Calculations with PBEsol0, run in VASP 6.6.1, supplied the minimum direct gaps of the 6 crystals of two elements collected in the table below. All values refer to crystal structures that were relaxed beforehand with r2SCAN. The mean atomic mass shown alongside follows from the formula alone and is not a calculated result.

```
crystal	structure	mean atomic mass (u)	minimum direct gap (eV)
BeO	P4_2/mnm	13	9.736
SiO2	I-42d	20	8.461
SiO2	C222_1	20	8.235
ZrO2	fluorite	41	6.112
NaI	rock salt	75	5.254
TiO2	Pbcn	27	4.905
```

As a rule, crystals with a larger minimum direct gap here have a lower mean atomic mass, though the pattern is not without exceptions. ZrO2 and TiO2 go against the tendency: ZrO2 has the larger minimum direct gap of the two (6.112 eV against 4.905 eV), while its mean atomic mass is higher (41 u against 27 u). The largest minimum direct gap in the table belongs to BeO, at 9.736 eV, while TiO2 sits at the other end with 4.905 eV.